Computed effective electron mass and band gap for a set of single layers

The following table gives 8 single layers together with their effective electron mass and band gap, as obtained from PBE+D3 calculations run in CP2K. The structures themselves come from an earlier relaxation with PBE+D3(BJ), not from the method used for the properties.

\begin{tabular}{lrr}
\hline
crystal & electron mass (mₑ) & band gap (eV) \\
\hline
BiSb3Te6 & 0.10 & 0.82 \\
Bi2Sb2Te2Se3S & 0.11 & 1.02 \\
In6Se5S & 0.19 & 1.62 \\
GaIn3Se4 & 0.18 & 1.63 \\
In2SeS & 0.22 & 1.75 \\
Ga3InSe4 & 0.16 & 1.79 \\
Hg2GeO4 & 0.61 & 2.46 \\
InClO & 0.39 & 2.65 \\
\hline
\end{tabular}

As a rule, though not without exceptions, the crystals whose band gap is larger also have a larger effective electron mass. Look at Ga3InSe4 and In6Se5S to see that the rule is not strict: Ga3InSe4 has a larger band gap (1.79 eV against 1.62 eV), but a smaller effective electron mass (0.16 mₑ against 0.19 mₑ). At one end of the range is InClO, whose band gap is largest in the table at 2.65 eV, and at the other end is BiSb3Te6, whose band gap is smallest, at 0.82 eV.